The table lists the mean nearest-neighbour distance, maximum atomic spin moment and density of 11 crystals of space group I4/m that contain oxygen, calculated with r2SCAN in VASP 6.6.1. Mean atomic masses are derived from the formulae and do not result from the calculations.

```json
[
  {"crystal": "NiWPb2O6", "mean nearest-neighbour distance (Å)": 2.084, "mean atomic mass (u)": 75.3, "max. spin moment of an atom (μB)": 1.70, "density (g/cm³)": 10.0},
  {"crystal": "CuPb2TeO6", "mean nearest-neighbour distance (Å)": 2.086, "mean atomic mass (u)": 70.2, "max. spin moment of an atom (μB)": 0.67, "density (g/cm³)": 9.0},
  {"crystal": "Sr2NiWO6", "mean nearest-neighbour distance (Å)": 2.074, "mean atomic mass (u)": 51.4, "max. spin moment of an atom (μB)": 1.69, "density (g/cm³)": 6.9},
  {"crystal": "Sr2CoWO6", "mean nearest-neighbour distance (Å)": 2.074, "mean atomic mass (u)": 51.4, "max. spin moment of an atom (μB)": 2.68, "density (g/cm³)": 6.9},
  {"crystal": "Sr2MgReO6", "mean nearest-neighbour distance (Å)": 2.078, "mean atomic mass (u)": 48.2, "max. spin moment of an atom (μB)": 0.81, "density (g/cm³)": 6.5},
  {"crystal": "Sr2NiTeO6", "mean nearest-neighbour distance (Å)": 2.071, "mean atomic mass (u)": 45.8, "max. spin moment of an atom (μB)": 1.70, "density (g/cm³)": 6.1},
  {"crystal": "Sr2CuTeO6", "mean nearest-neighbour distance (Å)": 2.072, "mean atomic mass (u)": 46.2, "max. spin moment of an atom (μB)": 0.68, "density (g/cm³)": 6.1},
  {"crystal": "Sr2NiSO6", "mean nearest-neighbour distance (Å)": 1.915, "mean atomic mass (u)": 36.2, "max. spin moment of an atom (μB)": 1.71, "density (g/cm³)": 5.6},
  {"crystal": "Ca2LiRuO6", "mean nearest-neighbour distance (Å)": 1.995, "mean atomic mass (u)": 28.4, "max. spin moment of an atom (μB)": 0.74, "density (g/cm³)": 4.3},
  {"crystal": "CrHO2", "mean nearest-neighbour distance (Å)": 1.435, "mean atomic mass (u)": 21.3, "max. spin moment of an atom (μB)": 2.90, "density (g/cm³)": 3.6},
  {"crystal": "MnHO2", "mean nearest-neighbour distance (Å)": 1.430, "mean atomic mass (u)": 22.0, "max. spin moment of an atom (μB)": 3.77, "density (g/cm³)": 3.3}
]
```

Crystals with a higher density tend to have a higher mean atomic mass. Compared with MnHO2, CrHO2 has a higher density (3.6 g/cm³ against 3.3 g/cm³), while its mean atomic mass is lower (21.3 u against 22.0 u). The lower density of MnHO2, despite its heavier atoms, results from the larger volume they occupy: 10.9 Å³ per atom for MnHO2 against 9.9 Å³ for CrHO2. Since density is mean atomic mass divided by volume per atom, this accounts for the difference. NiWPb2O6 has the highest density in the table (10.0 g/cm³), and MnHO2 has the lowest density (3.3 g/cm³).

Such calculations give no indication of whether every crystal here can be made. Some are hypothetical.